The following table summarises calculated maximum shift of a host atom, maximum gap near the Fermi level and maximum atomic spin moment for 6 point defects in crystals that contain fluorine, obtained with LDA in VASP.

| crystal | crystal structure | defect | max. shift of a host atom (Å) | max. gap near the Fermi level (eV) | max. spin moment of an atom (μB) |
|---|---|---|---|---|---|
| CaClF | P4/nmm | Cl vacancy, +0.75% biaxial strain in the (001) plane, cell of 23 atoms | 0.05 | 4.300 | 0.0 |
| SrF2 | fluorite | Sr vacancy, cell of 23 atoms | 0.15 | 7.042 | 0.2 |
| MgZnF4 | Cmmm | Mg vacancy, cell of 23 atoms | 0.16 | 5.270 | 0.2 |
| NiPtF6 | R-3 | Pt vacancy, cell of 31 atoms | 0.21 | 0.229 | 1.5 |
| Sr2CaF6 | P-3m1 | Ca vacancy, cell of 35 atoms | 0.22 | 6.937 | 0.2 |
| Na2FeCoF6 | C2/m | F vacancy (next to 2 Co), cell of 29 atoms | 0.31 | 0.304 | 3.7 |

The maximum atomic spin moment and the maximum shift of a host atom broadly rise together. Where the maximum atomic spin moment is larger, the maximum shift of a host atom is usually larger too. Comparing the Pt vacancy in NiPtF6 with the Ca vacancy in Sr2CaF6 shows a departure from the tendency: the Pt vacancy in NiPtF6 has the larger maximum atomic spin moment (1.5 μB versus 0.2 μB) but the smaller maximum shift of a host atom (0.21 Å versus 0.22 Å). The two ends of the range in maximum shift of a host atom are marked by the F vacancy in Na2FeCoF6, with 0.31 Å, and by the Cl vacancy in CaClF, with 0.05 Å.